Calculated volumes per atom of 11 crystals of space group Pm-3m. Method r2SCAN, program VASP 6.6.1. The mean atomic mass is not a calculated result. It follows from the formula.

\begin{tabular}{lrr}
\hline
crystal & volume per atom (Å³) & mean atomic mass (u) \\
\hline
Sn3PbSe4 & 27.8 & 110 \\
LuRh3B & 14.3 & 99 \\
Ta3WC4 & 11.0 & 97 \\
LaPd3B & 16.9 & 94 \\
Nb15Ga & 17.8 & 91 \\
Cu3HgC & 12.6 & 81 \\
TaNb3B4 & 12.2 & 63 \\
YSc3N & 20.1 & 48 \\
Co3NiSi8 & 12.6 & 38 \\
CaP6 & 27.4 & 32 \\
KLi3F4 & 12.3 & 17 \\
\hline
\end{tabular}

Sn3PbSe4 has the largest volume per atom (27.8 Å³), and Ta3WC4 has the smallest volume per atom (11.0 Å³). Here, knowing mean atomic mass says little about volume per atom.